# Worked example: distance to the site's neighbours, substitution energy and change in volume per atom of point defects in crystals that contain oxygen

The table below lists the distance to the site's neighbours, substitution energy and change in volume per atom of 9 point defects in crystals that contain oxygen, all calculated with PET-MAD-S 1.6 in UPET.

\begin{tabular}{lrrrrr}
\hline
crystal & crystal structure & defect & mean distance to neighbours (Å) & substitution energy (eV) & change in volume (\%) \\
\hline
HfSnO4 & Cmmm & Si-doped, cell of 24 atoms & 1.855 & 4.03 & -4.9 \\
WO3 & P-42\_1m & V-doped, cell of 32 atoms & 1.916 & 1.61 & -0.5 \\
ZnAl2O4 & spinel & Ge-doped, cell of 28 atoms & 1.923 & 5.59 & 1.3 \\
SiGeO4 & P-42\_1m & Sb-doped, cell of 24 atoms & 1.960 & 2.72 & 3.4 \\
Sr2Cu3O5 & Cmmm & In-doped, cell of 40 atoms & 2.071 & -0.52 & 2.2 \\
Sc2GaInO6 & R3 & Sn-doped, cell of 40 atoms & 2.080 & 1.19 & 1.5 \\
Ba2CuHgO4 & P4/mmm & Ag-doped, cell of 32 atoms & 2.087 & 1.29 & 2.6 \\
MgZn3O4 & P3m1 & Y-doped, cell of 32 atoms & 2.123 & -0.78 & 2.9 \\
MgZnO2 & Cm & Cd-doped, cell of 24 atoms & 2.161 & 3.57 & 2.7 \\
\hline
\end{tabular}

As a rule, the distance to the site's neighbours and the change in volume per atom rise together here, although the rule need not hold for every pair. Not every pair follows this. Although Ag-doped Ba2CuHgO4 has a larger distance to the site's neighbours than Sb-doped SiGeO4 (2.087 Å against 1.960 Å), its change in volume per atom is smaller (2.6 % against 3.4 %). Of the crystals in the table, Cd-doped MgZnO2 has the largest distance to the site's neighbours, 2.161 Å, and Si-doped HfSnO4 the smallest, 1.855 Å.

The defect energies assume that atoms are exchanged with the pure elements, and the defects carry no charge.